For 15 crystals of two elements, density and mean nearest-neighbour distance were calculated with PBEsol, using Quantum ESPRESSO. The results are tabulated below. The mass column is derived from the formula alone.

\begin{tabular}{lrrr}
\hline
crystal & density (g/cm³) & mean atomic mass (u) & mean nearest-neighbour distance (Å) \\
\hline
Mn2P (P-62m) & 7.002 & 46.95 & 2.2932 \\
NaF (rock salt) & 2.782 & 20.99 & 2.3227 \\
SiS2 (Pa-3) & 3.325 & 30.74 & 2.3272 \\
Si9Ge5 (R3m) & 3.500 & 43.99 & 2.3731 \\
LaH3 (Fm-3m) & 5.658 & 35.48 & 2.3827 \\
AlCu3 (Pmm2) & 7.514 & 54.41 & 2.5233 \\
GeSn (P-6m2) & 5.577 & 95.67 & 2.5585 \\
PbSe2 (Pbcn) & 6.776 & 121.71 & 2.6206 \\
Nb4Se3 (R-3m) & 8.063 & 86.93 & 2.6455 \\
PtIr3 (P6\_3/mmc) & 22.325 & 192.94 & 2.7096 \\
LiPt7 (Fm-3m) & 19.620 & 171.56 & 2.7384 \\
AgPt (NiAs type) & 16.089 & 151.48 & 2.7699 \\
SrPd2 (cubic Laves) & 8.483 & 100.15 & 2.9080 \\
InSb (NiAs type) & 7.087 & 118.29 & 3.0301 \\
KW (CsCl type) & 8.006 & 111.47 & 3.1084 \\
\hline
\end{tabular}

Of all entries, PtIr3 shows the highest density (22.325 g/cm³) and NaF the lowest (2.782 g/cm³). A higher mean atomic mass generally goes with a higher density, though not in every case. An exception: PbSe2 has a higher mean atomic mass than Nb4Se3 (121.71 u, 86.93 u), while its density of 6.776 g/cm³ is lower than the 8.063 g/cm³ of Nb4Se3. Why PbSe2 is less dense than Nb4Se3 even with heavier atoms: each atom of PbSe2 has 29.8 Å³, each atom of Nb4Se3 only 17.9 Å³. As density is mean atomic mass over volume per atom, that accounts for it. The 3 crystals that contain platinum have a mean density of 19.345 g/cm³. The others average 6.148 g/cm³.